Table of bulk modulus and longitudinal speed of sound for 13 crystals of four elements. The calculations were done in MACE 0.3.16 with MACE-MPA-0.

| crystal | bulk modulus (GPa) | longitudinal speed of sound (km/s) |
|---|---|---|
| TiCr2Mo3N6 (P-31m) | 409.87 | 9.3 |
| SrCaZr2O6 (Fm-3m) | 159.22 | 7.7 |
| Zr6HfTaSi8 (Pm) | 156.07 | 6.6 |
| Zn4AlGaO7 (P6_3/mmc) | 153.59 | 6.5 |
| FeCo3Ni6Ru2 (Cm) | 202.32 | 6.0 |
| AlGaInP3 (P3m1) | 80.66 | 6.0 |
| BaSrRu2O6 (Amm2) | 144.23 | 5.9 |
| MnCoNi5Pd (Pmm2) | 181.35 | 5.8 |
| Sc2SnPbO6 (R3) | 138.05 | 5.8 |
| GaB5Sb2As4 (Cm) | 108.99 | 5.6 |
| BaNbSbO6 (P312) | 78.80 | 5.0 |
| Zn4TeSeS2 (P3m1) | 54.38 | 4.2 |
| LaLuTl2S4 (C2/m) | 33.19 | 3.1 |

- Of all crystals in the table, TiCr2Mo3N6 has the highest bulk modulus (409.87 GPa) and LaLuTl2S4 the lowest bulk modulus (33.19 GPa).
- On the whole, crystals with a higher longitudinal speed of sound also have a higher bulk modulus, though not every pair follows this.
- Zn4AlGaO7 and MnCoNi5Pd don't fit this. The longitudinal speed of sound of Zn4AlGaO7 is higher (6.5 km/s vs. 5.8 km/s), but its bulk modulus of 153.59 GPa is lower than the 181.35 GPa of MnCoNi5Pd.
- Same story for Zr6HfTaSi8 versus FeCo3Ni6Ru2. The longitudinal speed of sound of Zr6HfTaSi8 is higher, 6.6 km/s compared with 6.0 km/s, but its bulk modulus is lower, at 156.07 GPa against 202.32 GPa for FeCo3Ni6Ru2.